This table collects calculated density and lattice parameter a for 19 crystals of space group Pmmm that contain silicon. The calculations were carried out in Quantum ESPRESSO 7.5 with PBE. The mean atomic mass was not calculated but simply worked out from each formula.

```
crystal,density (g/cm³),a (Å),mean atomic mass (u)
SiGe2SnO8,5.79,2.941,35.00
V2SiGe,6.12,3.312,50.65
Hf2NbMoSi4,8.33,3.653,82.27
Hf2SiGe,10.33,3.792,114.42
ZrTi2VSi4,4.82,3.622,43.78
TiNbSi2,5.35,3.584,49.24
Co3NiSi8,4.94,3.792,38.35
TiVSi2,4.66,3.439,38.74
Ti2NbVSi4,5.02,3.513,43.99
HfTi3Si4,5.85,3.697,54.30
HfTi2VSi4,6.06,3.616,54.69
TiNbSiGe,6.27,3.639,60.37
ZrHf2MoSi4,8.04,3.760,82.06
Si2GeSnO8,5.42,2.879,31.29
ZrSi2PbO8,6.00,3.012,40.22
Ti2TaVSi4,6.26,3.526,55.00
HfSi2SnO8,6.35,2.969,40.11
TiTaSi2,7.76,3.583,71.25
Cr3SiO8,4.66,2.850,26.01
```

The series TiVSi2 3.439 Å, TiNbSi2 3.584 Å, TiTaSi2 3.583 Å replaces one element by the next one down the same group, and the lattice parameter a shows no steady trend. On the whole, crystals with a larger lattice parameter a also have a higher mean atomic mass, although the pattern is not perfect. Co3NiSi8 and Ti2TaVSi4 are a case where the tendency fails, since Co3NiSi8 has the larger lattice parameter a (3.792 Å compared with 3.526 Å) but a mean atomic mass that is lower (38.35 u compared with 55.00 u).